### Computed band gap and electron affinity: films with (11-20) faces

Below are band gap and electron affinity of 10 films with (11-20) faces, all computed with r2SCAN using VASP. Relaxation of the structures was done earlier with PBE.

\begin{tabular}{lrrrr}
\hline
crystal & crystal structure & film & band gap (eV) & electron affinity (eV) \\
\hline
AlB2P3(11-20) & P3m1 & 6.8 Å & 1.0 & 4.6 \\
GaInSbP(11-20) & P3m1 & 6.4 Å & 0.5 & 4.6 \\
Al2CS(11-20) & R3m & 5.2 Å & 0.3 & 4.2 \\
GePb3C2(11-20) & P3m1 & 4.0 Å & 0.6 & 4.2 \\
AlInP2(11-20) & – & 8 Å, P at the surface & 1.8 & 4.0 \\
GaAlSb2(11-20) & P3m1 & 8.8 Å & 1.2 & 4.0 \\
PbSbAsO6(11-20) & P312 & 5.2 Å & 3.2 & 3.9 \\
ZnCdSeS(11-20) & P3m1 & 6.1 Å & 2.4 & 3.8 \\
MgZnO2(11-20) & R3m & 4.9 Å & 2.5 & 3.2 \\
MgSiN2(11-20) & P3m1 & 7.8 Å & 2.1 & 2.9 \\
\hline
\end{tabular}

The largest band gap belongs to PbSbAsO6(11-20) (3.2 eV), the smallest to Al2CS(11-20) (0.3 eV). A larger electron affinity mostly goes with a smaller band gap. This does not hold for PbSbAsO6(11-20) and MgSiN2(11-20). Although PbSbAsO6(11-20) has the larger electron affinity (3.9 eV against 2.9 eV), its band gap of 3.2 eV is larger than the 2.1 eV of MgSiN2(11-20).